# Crystals that contain gold: elastic constant C11, minimum optical phonon frequency and elastic constant C12

For 17 crystals that contain gold, we compute the elastic constant C11, minimum optical phonon frequency and elastic constant C12 with PBEsol, using VASP 6.6.1, and collect the results in the table below.

```
crystal                C11 (GPa)  min. optical phonon at Γ (cm⁻¹)  C12 (GPa)
CsAuBr3 (I4/mmm)            31.8                            33.44         21
In2Au (CdI2 type)           57.6                            65.56         39
GaAuHg2Te4 (I-4)            61.1                            21.65         41
CaAuBi (half-Heusler)       92.7                            92.66         43
GaAuTe2 (I-42d)             73.0                            24.32         47
Ga2CuAuS4 (I-4)            109.5                            27.05         72
AlGaAu (P4mm)              108.4                            55.33         79
TiInAu (half-Heusler)      164.6                           167.99         97
TiAlAu (half-Heusler)      185.9                           228.54        103
Zr4AuP (P4/mcc)            213.3                            85.30        115
AuC6 (P6/mmm)              642.0                           -56.89        121
HfAu (P4/nmm)              211.1                            97.73        135
NiAu2Sn (P4/mmm)           177.9                            24.63        141
InAu2Pd (I-4m2)            176.8                            84.47        143
TiGaAu2 (Heusler)          150.7                            87.07        154
HfZnAu2 (Heusler)          168.2                            86.77        155
HfAu2 (I4/mmm)             191.9                            99.18        187
```

Most crystals follow one pattern here: the higher the elastic constant C12, the higher the elastic constant C11. Compared with Zr4AuP, HfZnAu2 goes against the trend. It has a higher elastic constant C12, 155 GPa instead of 115 GPa, and still its elastic constant C11 of 168.2 GPa is lower than the 213.3 GPa of Zr4AuP.

The mean elastic constant C12 is 159 GPa for the 3 crystals that contain hafnium, compared with 87 GPa for the rest of the table. Of all the crystals here, HfAu2 shows the highest elastic constant C12, at 187 GPa, while CsAuBr3 shows the lowest elastic constant C12, at 21 GPa. The table reports imaginary frequencies with a minus sign. Such a frequency tells us that this form of the structure is not stable.